## Calculated density, volume per atom and density of states near the Fermi level of crystals of space group Amm2

Below are PBEsol values of density, volume per atom and density of states near the Fermi level for 11 crystals of space group Amm2, all calculated with GPAW.

| crystal | density (g/cm³) | volume per atom (Å³) | DOS within 0.2 eV of the Fermi level (states/eV per atom) |
|---|---|---|---|
| ZrNbIr2 | 14.0 | 16.89 | 0.71 |
| Ti3Ga2Pd3B | 8.1 | 14.00 | 0.68 |
| Sc2ZrHf5N2 | 10.1 | 18.10 | 0.62 |
| Ni3Au3Sn2 | 13.3 | 15.63 | 0.62 |
| MnWC2 | 12.1 | 8.98 | 0.44 |
| TiNbSi4 | 4.9 | 14.31 | 0.42 |
| Ca2Mg2ScHfGe4 | 5.2 | 20.64 | 0.36 |
| Al5Ag3 | 5.8 | 16.28 | 0.34 |
| In2Cu3Sb | 8.3 | 18.01 | 0.34 |
| Ca2GaSn | 4.0 | 27.61 | 0.32 |
| Si2Ge3Pb2C | 6.4 | 22.71 | 0.31 |

Across the table, a higher density of states near the Fermi level and a higher density generally occur together. Compared with MnWC2, Ti3Ga2Pd3B has a higher density of states near the Fermi level (0.68 states/eV per atom versus 0.44 states/eV per atom) and yet a lower density (8.1 g/cm³ versus 12.1 g/cm³). TiNbSi4 and Si2Ge3Pb2C likewise deviate from the trend. With 0.42 states/eV per atom, the density of states near the Fermi level of TiNbSi4 is higher than the 0.31 states/eV per atom of Si2Ge3Pb2C, but the density of TiNbSi4 is lower: 4.9 g/cm³ against 6.4 g/cm³. The density of states near the Fermi level is highest for ZrNbIr2, at 0.71 states/eV per atom, and lowest for Si2Ge3Pb2C, at 0.31 states/eV per atom.